The table lists 8 crystals that contain selenium with their Poisson's ratio, shear modulus and volume per atom. All values were calculated with PBEsol in VASP.

| crystal | Poisson's ratio | shear modulus (GPa) | volume per atom (Å³) |
|---|---|---|---|
| Mg6Te5Se (P31m) | 0.36 | 11.61 | 32.065 |
| CdHgTeSe (P3m1) | 0.37 | 13.45 | 31.459 |
| CaMg2CdSe4 (Cm) | 0.40 | 9.15 | 28.645 |
| Zn4TeSe3 (Pmm2) | 0.30 | 27.40 | 23.726 |
| TlCuSeS (Pmm2) | 0.36 | 19.67 | 23.460 |
| AlGa3Se6 (R3) | 0.35 | 24.29 | 21.069 |
| Sr3SeO2 (P-3m1) | 0.25 | 42.37 | 20.630 |
| Na8SeO3 (Pm-3m) | 0.27 | 20.67 | 16.947 |

The shear modulus and the Poisson's ratio tend to move in opposite directions. A higher shear modulus usually comes with a lower Poisson's ratio. CdHgTeSe and Mg6Te5Se break the tendency. With 13.45 GPa, CdHgTeSe has a higher shear modulus than Mg6Te5Se, which has 11.61 GPa. Yet the Poisson's ratio of CdHgTeSe, 0.37, is higher than that of Mg6Te5Se, 0.36.